### Calculated distance to the site's neighbours and change in volume per atom for point defects in crystals that contain sulfur

The table lists 19 point defects in crystals that contain sulfur with their distance to the site's neighbours and change in volume per atom. I calculated all values with PBEsol in GPAW.

| crystal | crystal structure | defect | mean distance to neighbours (Å) | change in volume (%) |
|---|---|---|---|---|
| PbS2 | Ibam | 25% In, +1% biaxial strain in the (100) plane | 2.9945 | −1.7 |
| ZnS | zinc blende | 25% Br | 2.8823 | 10.8 |
| SnSbPS6 | R3 | Pb-doped, cell of 36 atoms | 2.8620 | 0.0 |
| Mg3Te2S | P3m1 | Bi-doped, cell of 24 atoms | 2.8194 | 0.3 |
| HfSnSe2S2 | Cm | 12.5% Cl | 2.7588 | 1.0 |
| TaCu3S4 | P-43m | Br-doped, cell of 32 atoms | 2.6960 | 0.7 |
| Ca2CdHgS4 | P3m1 | 25% P | 2.6855 | 0.9 |
| Zn3Te2S | P3m1 | 12.5% Bi | 2.6256 | 0.3 |
| In2CS | R3m | 25% As | 2.5758 | 8.2 |
| Cd5Se2S3 | R3m | As-doped, cell of 30 atoms | 2.5639 | −0.2 |
| CdS | Imm2 | 12.5% As, +0.75% biaxial strain in the (110) plane | 2.5621 | 0.8 |
| Cd3SeS2 | P3m1 | 16.7% Ga | 2.4852 | −1.0 |
| Zn5HgSe3S3 | P3m1 | 20% Al | 2.4380 | 2.7 |
| ZnCo2S4 | spinel | Ti-doped, cell of 28 atoms | 2.4093 | 1.7 |
| NbCu3S4 | P-43m | 25% P | 2.3270 | 0.0 |
| Zn2SeS | I-42m | 12.5% P | 2.3052 | 0.1 |
| VCu3S4 | I-42m | Mo-doped, cell of 32 atoms | 2.2421 | 0.6 |
| CuInS2 | I-42d | 25% Si | 2.2128 | −2.6 |
| Cs2S3 | Cmc2_1 | 8.33% As | 2.1874 | 2.7 |

- In this table, the change in volume per atom and the distance to the site's neighbours show no clear relation.
- The 4 crystals that contain copper have a mean distance to the site's neighbours of 2.3695 Å. The others average 2.6103 Å.
- The distance to the site's neighbours is largest for PbS2 with 25% In and smallest for Cs2S3 with 8.33% As, at 2.9945 Å and 2.1874 Å respectively.